# Mean nearest-neighbour distance, band gap and ionisation energy for a set of films with (010) faces

Set out below are the mean nearest-neighbour distance, band gap and ionisation energy of 10 films with (010) faces. Every value was calculated with VASP, using PBEsol.

| crystal | crystal structure | film | mean nearest-neighbour distance (Å) | band gap (eV) | ionisation energy (eV) |
|---|---|---|---|---|---|
| PdPtSe4(010) | P2_1/c | 11.8 Å | 2.388 | 0.149 | 4.6 |
| BiSbTe2S(010) | Pm | 10.5 Å | 2.718 | 0.533 | 4.9 |
| GeSnS2(010) | Cm | 7.7 Å | 2.498 | 0.823 | 4.7 |
| Ca2Si2As3Br3(010) | Cm | 4.1 Å | 2.440 | 1.554 | 5.0 |
| AlGa2As2P(010) | Imm2 | 4.0 Å | 2.350 | 1.599 | 5.4 |
| Al2In3As4N(010) | R3m | 4.0 Å | 2.342 | 1.627 | 5.4 |
| HfO2(010) | P2_12_12 | 5.1 Å | 1.962 | 2.180 | 4.0 |
| Y2O3(010) | Pccn | 6.1 Å | 2.200 | 2.675 | 5.7 |
| ZrHfO4(010) | P2_1/c | 7.3 Å | 2.003 | 3.603 | 7.5 |
| SrF2(010) | Pnma | 3.8 Å | 2.365 | 6.921 | 8.4 |

A larger band gap tends to accompany a higher ionisation energy in this table. Compare HfO2(010) with BiSbTe2S(010). With 2.180 eV against 0.533 eV, HfO2(010) has a larger band gap, yet its ionisation energy of 4.0 eV is lower than the 4.9 eV of BiSbTe2S(010). The extremes of ionisation energy are found in SrF2(010) (8.4 eV) and HfO2(010) (4.0 eV).